Calculation results for crystals of space group Fm-3m, phonon-limited resistivity at 300 K, volume per atom and electron mean free path at 300 K

Below are 10 crystals of space group Fm-3m. For each, the phonon-limited resistivity at 300 K, volume per atom and electron mean free path at 300 K were calculated. The calculations used r2SCAN in the unnamed code.

\begin{tabular}{lrrr}
\hline
crystal & resistivity from phonons at 300 K (μΩ cm) & volume per atom (Å³) & electron mean free path at 300 K (nm) \\
\hline
V3W & 15 & 13.878 & 3 \\
Nb3W & 11 & 17.345 & 5 \\
Ta3W & 10 & 17.375 & 5 \\
AlPd7 & 18 & 14.709 & 6 \\
Au7Sn & 18 & 18.184 & 9 \\
Al7Cu & 6 & 15.269 & 15 \\
Cu7Ge & 6 & 11.871 & 19 \\
Cu7Au & 3 & 12.321 & 31 \\
CuAg7 & 2 & 16.620 & 38 \\
Cu7Pd & 2 & 11.948 & 44 \\
\hline
\end{tabular}

The electron mean free path at 300 K ranges from 3 nm for V3W to 44 nm for Cu7Pd. Crystals with a longer electron mean free path at 300 K mostly have a lower phonon-limited resistivity at 300 K. Check Au7Sn and Nb3W for yourself. Au7Sn has the longer electron mean free path at 300 K (9 nm, against 5 nm for Nb3W), yet its phonon-limited resistivity at 300 K (18 μΩ cm) is higher than that of Nb3W (11 μΩ cm). Averaged over the 5 crystals that contain copper, the electron mean free path at 300 K is 29 nm. Averaged over the others, it is 6 nm.